Results for point defects in crystals that contain aluminium: change in volume per atom and distance to the site's neighbours

Calculations with MACE-MPA-0 in MACE 0.3.16 give the change in volume per atom and distance to the site's neighbours of 14 point defects in crystals that contain aluminium. The table collects the results.

| crystal | crystal structure | defect | change in volume (%) | mean distance to neighbours (Å) |
|---|---|---|---|---|
| Al2Cu | I4/mcm | 12.5% Ta | 3.3 | 2.66 |
| TiAl5CoMo | P4/mmm | Sc-doped, cell of 32 atoms | 2.5 | 2.89 |
| Al2AsP | Cm | Cd-doped, cell of 36 atoms | 1.7 | 2.61 |
| AlInAsP | P3m1 | Sn-doped, cell of 36 atoms | 1.6 | 2.70 |
| Ti2AlGa | Pmmm | 12.5% Cd | 1.0 | 2.88 |
| BaAl2P2 | P6_3/mmc | 6.25% Ge | 0.8 | 2.49 |
| Ta3Al2Mo3C4 | P3m1 | 11.1% Nb | 0.7 | 2.18 |
| AlN | wurtzite | C-doped, cell of 36 atoms | 0.4 | 1.91 |
| AlGaInAs3 | P3m1 | Se-doped, cell of 24 atoms | −0.3 | 2.68 |
| Ta3AlC2 | P6_3/mmc | 25% Fe | −0.7 | 2.92 |
| NbAl3 | I4/mmm | V-doped, cell of 36 atoms | −0.8 | 2.77 |
| AlGaIn2As4 | R3m | 12.5% Ge | −1.1 | 2.54 |
| Al5SbAs4 | R3m | S-doped, cell of 30 atoms | −1.4 | 2.50 |
| AlIn5Sb6 | Cm | Si-doped, cell of 24 atoms | −1.6 | 2.65 |

The table gives no sign of a clear link between the distance to the site's neighbours and the change in volume per atom.